Table of band gap, effective electron mass and density for crystals of four elements

My calculations with r2SCAN in VASP 6.6.1 gave the band gap, effective electron mass and density of the 7 crystals of four elements shown in the table. The mean atomic mass follows from the formula of each crystal and was not obtained from the calculations.

```
crystal,structure,band gap (eV),electron mass (mₑ),density (g/cm³),mean atomic mass (u)
SrCaZr2O6,Imm2,4.256,0.74,4.98,40.61
MgTi2ZnO6,C2/c,3.958,2.51,3.81,28.14
CaZn6CdS8,P-42m,2.461,0.20,3.87,50.08
TaNb3Al4O16,Immm,1.930,0.95,5.53,34.32
Mg3HgSe2S2,Pmm2,1.838,0.23,4.09,61.95
AlAgTeS,P1,1.534,0.21,4.77,73.63
Rb2K2Br2O,I4/mmm,1.313,0.40,3.03,60.71
```

Crystals with a higher mean atomic mass mostly have a smaller band gap, though this is a tendency and not a strict rule. An example that breaks the pattern is SrCaZr2O6 compared with MgTi2ZnO6. Its mean atomic mass (40.61 u) is higher than that of MgTi2ZnO6 (28.14 u), and still its band gap (4.256 eV) is larger than the 3.958 eV of MgTi2ZnO6. I found the largest band gap for SrCaZr2O6, at 4.256 eV, while the smallest belongs to Rb2K2Br2O, at 1.313 eV.